We used UPET 0.3.1 with PET-OMAD-S to calculate the Grüneisen parameter and c-axis lattice thermal conductivity at 300 K of 10 crystals of space group P3m1, and the table summarizes what came out.

| crystal | Grüneisen parameter at 300 K | c-axis lattice thermal conductivity at 300 K (W/(m K)) |
|---|---|---|
| MgCd2S3 | 0.454 | 6.6 |
| AlGa3P4 | 0.679 | 38.2 |
| Al2GaP3 | 0.455 | 33.0 |
| Ga3AsP2 | 0.621 | 28.9 |
| Al2GaSb3 | 0.452 | 31.5 |
| Cd2HgS3 | 0.283 | 1.5 |
| ScAlInN3 | 1.997 | 8.4 |
| Al2GaAs3 | 0.528 | 30.2 |
| ZnBeS2 | 0.729 | 25.0 |
| HgCdTe2 | 0.821 | 1.2 |

The Grüneisen parameter is largest for ScAlInN3 (1.997) and smallest for Cd2HgS3 (0.283). No consistent trend links the c-axis lattice thermal conductivity at 300 K to the Grüneisen parameter in these data. Along Al2GaP3 0.455, Al2GaAs3 0.528, Al2GaSb3 0.452, with only one element changing down its group, the Grüneisen parameter shows no monotonic trend.